# Films that contain tantalum: electron affinity, minimum direct gap and ionisation energy

For 17 films that contain tantalum, electron affinity, minimum direct gap and ionisation energy were calculated with PBE using CP2K. The results are given below. All structures were first relaxed with PBEsol and then used as input.

\begin{tabular}{lrrrrr}
\hline
crystal & crystal structure & film & electron affinity (eV) & minimum direct gap (eV) & ionisation energy (eV) \\
\hline
TaVCdO6(010) & Cm & 5.5 Å & 5.28 & 2.0 & 7.26 \\
BaTaSbO6(11-20) & P312 & 8.1 Å & 5.00 & 2.4 & 7.38 \\
TaInSe2S2(001) & P2\_1/c & 6.3 Å & 4.88 & 1.0 & 5.72 \\
Ta2O5(010) & Pmmn & 19.5 Å & 4.59 & 2.0 & 5.57 \\
TaGe2Sb(11-20) & R3m & 3.7 Å & 4.33 & 0.6 & 4.84 \\
ScTaO4(110) & I4\_1md & 7.1 Å & 4.23 & 3.5 & 7.69 \\
TaSiC2(11-20) & R3m & 6.4 Å & 4.04 & 0.4 & 4.23 \\
TaSi3C4(11-20) & P3m1 & 6.3 Å & 4.01 & 0.5 & 4.53 \\
LaTaSi2O8(100) & I-4m2 & 10.3 Å & 4.01 & 3.1 & 7.03 \\
Li2TaNbO6(010) & Amm2 & 6.6 Å & 3.88 & 4.0 & 7.90 \\
Sc2TaNbO8(001) & Immm & 6.8 Å & 3.88 & 3.4 & 7.01 \\
TaPC2(11-20) & R3m & 6.1 Å & 3.76 & 0.4 & 3.91 \\
TaAlO4(010) & Pbcn & 11.3 Å & 3.64 & 3.4 & 7.01 \\
LuTaO4(010) & P2/c & 5.4 Å & 3.09 & 4.7 & 7.79 \\
YTaO4(010) & P2/c & 5.4 Å & 3.00 & 4.7 & 7.72 \\
LaTaO4(001) & P2\_1/c & 7.6 Å & 1.56 & 4.1 & 5.63 \\
SrTaNO2(010) & Pmc2\_1 & 5.7 Å & 0.81 & 3.1 & 3.65 \\
\hline
\end{tabular}

The mean minimum direct gap is 3.4 eV among the 12 crystals that contain oxygen and 0.6 eV among the rest. The data show a tendency for ionisation energy to increase with minimum direct gap: entries with a larger minimum direct gap mostly have a higher ionisation energy.

The tendency does not hold for LaTaO4(001) compared with BaTaSbO6(11-20). With minimum direct gap values of 4.1 eV and 2.4 eV, their ionisation energies are 5.63 eV and 7.38 eV, so the ionisation energy of LaTaO4(001) is lower. The comparison of SrTaNO2(010) with TaInSe2S2(001) runs against the tendency too: minimum direct gap is 3.1 eV for SrTaNO2(010) and 1.0 eV for TaInSe2S2(001), so SrTaNO2(010) has the larger minimum direct gap, but ionisation energy is 3.65 eV for SrTaNO2(010) and 5.72 eV for TaInSe2S2(001), which makes it lower for SrTaNO2(010).